## Calculated elastic constant C11, elastic constant C12, c-axis lattice thermal conductivity at 300 K and Young's modulus: crystals that contain gallium

Here 7 crystals that contain gallium are listed with elastic constant C11, elastic constant C12, c-axis lattice thermal conductivity at 300 K and Young's modulus. These values were calculated in UPET 0.3.1 with PET-OMAD-S+D3(BJ).

| crystal | C11 (GPa) | C12 (GPa) | c-axis lattice thermal conductivity at 300 K (W/(m K)) | Young's modulus (GPa) |
|---|---|---|---|---|
| Al2GaSb2As (I-4m2) | 107 | 27 | 15.6 | 77.4 |
| AlGaIn4As6 (P3m1) | 100 | 50 | 8.0 | 71.2 |
| AlGaIn4N6 (P3m1) | 231 | 113 | 37.9 | 157.8 |
| ScAl2GaN4 (R3m) | 505 | 128 | 8.5 | 406.1 |
| Y2ScGaN4 (R3m) | 331 | 137 | 3.3 | 230.2 |
| Sc2Ga3InN6 (P-3m1) | 415 | 145 | 6.8 | 287.7 |
| Sc2GaIn2N5 (R3m) | 361 | 146 | 5.1 | 262.2 |

The c-axis lattice thermal conductivity at 300 K ranges from 3.3 W/(m K) for Y2ScGaN4 to 37.9 W/(m K) for AlGaIn4N6. The elastic constant C12 and the c-axis lattice thermal conductivity at 300 K tend to move in opposite directions in this table. Compare AlGaIn4N6 with Al2GaSb2As. The elastic constant C12 of AlGaIn4N6 is higher: 113 GPa against 27 GPa. The c-axis lattice thermal conductivity at 300 K of AlGaIn4N6 is higher: 37.9 W/(m K) against 15.6 W/(m K).